**Silicon vacancies in crystals that contain carbon: defect formation energy, maximum shift of a host atom and outward shift of the neighbours**

For 11 silicon vacancies in crystals that contain carbon, defect formation energy, maximum shift of a host atom and outward shift of the neighbours were computed at the PET-OMAD-S level using UPET 0.3.1 and are summarized in the table.

| crystal | crystal structure | defect | defect formation energy (eV) | max. shift of a host atom (Å) | mean outward shift of neighbours (Å) |
|---|---|---|---|---|---|
| Ti3Al3Si2C4 | P3m1 | Si vacancy (site 2 of 2), cell of 47 atoms | 1.16 | 0.2 | 0.0 |
| SiC | P6_3mc | Si vacancy (site 1 of 3), cell of 47 atoms | 6.96 | 0.3 | 0.2 |
| TaSi3C4 | Cm | Si vacancy (site 1 of 3), cell of 23 atoms | 2.36 | 0.2 | 0.1 |
| TiSiC2 | P6_3mc | Si vacancy, cell of 31 atoms | 4.86 | 1.8 | 0.6 |
| Al8Si3C3 | C2/m | Si vacancy (7-fold site), cell of 27 atoms | 0.39 | 0.4 | −0.2 |
| Si11C | Pm | Si vacancy (site 8 of 11), cell of 23 atoms | 2.09 | 0.7 | 0.2 |
| Si3SnC4 | Cm | Si vacancy (site 3 of 3), cell of 31 atoms | 6.87 | 0.9 | 0.5 |
| Si4Ge2SnC3 | R3m | Si vacancy (site 3 of 4), cell of 29 atoms | 5.27 | 0.5 | 0.4 |
| NbSi2C3 | P3m1 | Si vacancy (site 2 of 2), cell of 23 atoms | 6.14 | 0.2 | 0.2 |
| Si5C | P3m1 | Si vacancy (site 2 of 5), cell of 23 atoms | 1.98 | 0.5 | −0.4 |
| Si4GeC3 | P-43m | Si vacancy, cell of 31 atoms | 1.32 | 1.8 | −0.4 |

In most cases the outward shift of the neighbours is larger where the defect formation energy is higher. Compared with the Si vacancy in TiSiC2, the Si vacancy in SiC has a higher defect formation energy (6.96 eV against 4.86 eV), while its outward shift of the neighbours is smaller (0.2 Å against 0.6 Å). The defect formation energy ranges from 0.39 eV for the Si vacancy in Al8Si3C3 to 6.96 eV for the Si vacancy in SiC.

The defect energies refer to neutral defects, with atoms exchanged with the pure elements.